# Distance to the site's neighbours and substitution energy of nitrogen-doped crystals

The distance to the site's neighbours and substitution energy given here for 18 nitrogen-doped crystals came from SevenNet-0 calculations run in SevenNet 0.13.0.

| crystal | crystal structure | defect | mean distance to neighbours (Å) | substitution energy (eV) |
|---|---|---|---|---|
| BaSrTi2O6 | P4mm | N-doped, cell of 40 atoms | 1.801 | 4.6 |
| YAgO2 | P6_3/mmc | N-doped, cell of 32 atoms | 2.239 | 4.5 |
| Y2TaNbO8 | C2 | N-doped, cell of 24 atoms | 1.947 | 4.9 |
| ZnBe3O4 | Amm2 | N-doped, cell of 32 atoms | 1.752 | 4.8 |
| Zr5Al2C3 | R-3m | N-doped, cell of 30 atoms | 2.296 | −1.8 |
| HfO2 | P2_1/c | N-doped, cell of 24 atoms | 2.194 | 5.2 |
| MgZnO2 | P4/mmm | N-doped, cell of 32 atoms | 2.122 | 4.5 |
| ZrH2 | I4/mmm | N-doped, cell of 48 atoms | 2.170 | −0.7 |
| KS | P-62m | N-doped, cell of 36 atoms | 1.697 | 2.5 |
| ZrO2 | Ccce | N-doped, −3.6% biaxial strain in the (110) plane, cell of 24 atoms | 2.432 | 4.9 |
| Ba2LaTaCu2O8 | P4/mmm | N-doped, cell of 28 atoms | 1.977 | 4.8 |
| BaSi2 | Pnma | N-doped, cell of 24 atoms | 2.053 | 0.2 |
| MgCdSeS | Pmm2 | N-doped, cell of 24 atoms | 2.049 | 2.2 |
| Li5CuSO2 | P4/mmm | N-doped, cell of 36 atoms | 2.450 | 3.5 |
| Cu2O | P4_2/nnm | N-doped, +0.8% biaxial strain in the (001) plane, cell of 24 atoms | 1.826 | 2.3 |
| BaZrO3 | I4/mcm | N-doped, cell of 30 atoms | 2.127 | 5.1 |
| SiC5 | P3m1 | N-doped, +0.75% biaxial strain in the (0001) plane, cell of 54 atoms | 1.649 | 0.2 |
| NbO | Pm-3m | N-doped, cell of 24 atoms | 2.062 | 2.4 |

The distance to the site's neighbours and the substitution energy showed no clear relation in this table. The substitution energy was highest for N-doped HfO2 and lowest for N-doped Zr5Al2C3, with values of 5.2 eV and −1.8 eV. Each defect was neutral, and its energy was referenced to the pure elements with which atoms were exchanged.